## Quasiparticle mass enhancement, maximum instantaneous d-shell moment, Sommerfeld coefficient and maximum lasting d-shell moment for a set of crystals that contain nickel

Using w2dynamics with PBEsol+DMFT, the quasiparticle mass enhancement, maximum instantaneous d-shell moment, Sommerfeld coefficient and maximum lasting d-shell moment were calculated for 9 crystals that contain nickel, and the table below gives the values. Relaxed structures were taken from a prior step with r2SCAN. DMFT describes the paramagnet at 600 K.

| crystal | structure | mass enhancement | max. instantaneous moment of a d shell (μB) | Sommerfeld coefficient γ (mJ/(K²·mol of atoms)) | max. lasting moment of a d shell (μB) |
|---|---|---|---|---|---|
| InNi | CsCl type | 1.252 | 0.930 | 1.2 | 0.04 |
| Ni2Si3Ge | Pn-3m | 1.067 | 0.973 | 0.7 | 0.04 |
| NiPtSi4 | P4/mmm | 1.030 | 0.980 | 0.8 | 0.04 |
| NiGe2 | fluorite | 1.103 | 0.985 | 0.9 | 0.03 |
| ZrZnNi4 | F-43m | 1.388 | 1.003 | 1.8 | 0.07 |
| Ga2Ni9Ge | P-3m1 | 1.669 | 1.011 | 4.8 | 0.15 |
| NiPt4 | I4/m | 1.342 | 1.055 | 5.3 | 0.43 |
| Al7Co4NiPt2 | Pm | 1.607 | 1.349 | 3.5 | 0.38 |
| NbNi3 | I4/mmm | 1.261 | 1.744 | 1.1 | 0.06 |

Where the maximum lasting d-shell moment is larger, the maximum instantaneous d-shell moment is mostly larger too. InNi and NiGe2 run against this tendency: the maximum lasting d-shell moment of InNi is larger (0.04 μB against 0.03 μB), yet its maximum instantaneous d-shell moment is smaller (0.930 μB against 0.985 μB).